Calculated density of states near the Fermi level and work function of films that contain ruthenium

For 12 films that contain ruthenium, we calculated density of states near the Fermi level and work function with LDA in VASP. The results are in the table. Before the calculations, the structures were relaxed with PBEsol.

\begin{tabular}{lrrrr}
\hline
crystal & crystal structure & film & DOS within 0.2 eV of the Fermi level (states/eV per atom) & work function (eV) \\
\hline
RuO2(100) & rutile & 11.2 Å & 0.6 & 5.95 \\
Ir3Ru3S2O10(010) & – & 10 Å, S at the surface & 0.6 & 5.55 \\
Rh3Ru2(001) & – & 9 Å, Ru at the surface & 1.5 & 5.45 \\
RuSi(110) & CsCl type & 16.5 Å & 0.3 & 5.24 \\
GaRu3(0001) & P6\_3/mmc & 6.5 Å & 1.3 & 5.12 \\
Al2CoRu(110) & P4/mmm & 6.2 Å & 1.1 & 5.05 \\
AlCoRu(001) & Cmcm & 10.6 Å & 1.3 & 5.03 \\
Al2RhRu(110) & P4/mmm & 4.2 Å & 1.0 & 5.03 \\
LaRu2P2(101) & I4/mmm & 7.5 Å & 0.8 & 4.90 \\
TiAlRu2(110) & Heusler & 8.5 Å & 0.7 & 4.89 \\
Co2NiRuSi4(001) & – & 9 Å, Ni at the surface & 0.7 & 4.88 \\
BaRu2As2(101) & I4/mmm & 7.8 Å & 1.0 & 4.44 \\
\hline
\end{tabular}

The work function and the density of states near the Fermi level show no clear relation in this table. Across the table, the density of states near the Fermi level ranges from 0.3 states/eV per atom for RuSi(110) to 1.5 states/eV per atom for Rh3Ru2(001).